The table lists band gap, surface energy and ionisation energy for 7 films that contain oxygen, calculated with PBEsol in GPAW.

| crystal | crystal structure | film | band gap (eV) | surface energy (J/m²) | ionisation energy (eV) |
|---|---|---|---|---|---|
| Ag2O3(010) | Fdd2 | 9.6 Å | 0.16 | 1.169 | 6.581 |
| ZnCdO2(11-20) | P3m1 | 8.4 Å | 0.74 | 0.757 | 5.797 |
| AgBiO2(010) | C2/m | 8.8 Å | 1.17 | 0.353 | 4.627 |
| HfO2(010) | P2_1/c | 7.8 Å | 1.94 | 2.735 | 3.746 |
| SiGeN2O(001) | P2_1 | 9.6 Å | 2.70 | 1.605 | 6.518 |
| CaV2O6(110) | C2/m | 6.8 Å | 2.86 | 0.463 | 7.522 |
| ZrO2(110) | I4_1/amd | 8.5 Å | 3.57 | 1.550 | 6.346 |

Knowing the surface energy of a crystal in this set says little about its ionisation energy. The highest ionisation energy in the table belongs to CaV2O6(110) (7.522 eV), the lowest to HfO2(010) (3.746 eV).